Computed elastic constant C12, transverse speed of sound and density for crystals of space group P4/nmm

The elastic constant C12, transverse speed of sound and density of 11 crystals of space group P4/nmm are given below. Each value is a calculated result. The calculations used r2SCAN in the unnamed code.

```
crystal  C12 (GPa)  transverse speed of sound (km/s)  density (g/cm³)
NaMgP            5                             3.501             2.04
LaAuSb2         52                             1.692             9.08
ThSbTe          63                             2.018             8.80
ThSb2           67                             1.980             8.83
HfSiS           81                             3.518             7.95
ZrNiP2          92                             3.714             6.08
RuSiGe         128                             3.490             7.38
WSiAs          154                             2.894            10.29
HfTaC2         180                             4.055            13.56
TaSeN          194                             2.465            10.88
TaVN           228                             3.661            11.81
```

The density ranges from 2.04 g/cm³ to 13.56 g/cm³. The low end is NaMgP. The high end is HfTaC2. Crystals with a higher elastic constant C12 mostly have a higher density as well. This is a tendency, not a strict rule.

An exception: ZrNiP2 has an elastic constant C12 of 92 GPa, above the 52 GPa of LaAuSb2. Its density, 6.08 g/cm³, is lower than the 9.08 g/cm³ of LaAuSb2. 3 crystals contain tantalum. Their mean density is 12.08 g/cm³. The mean for the others is 7.56 g/cm³.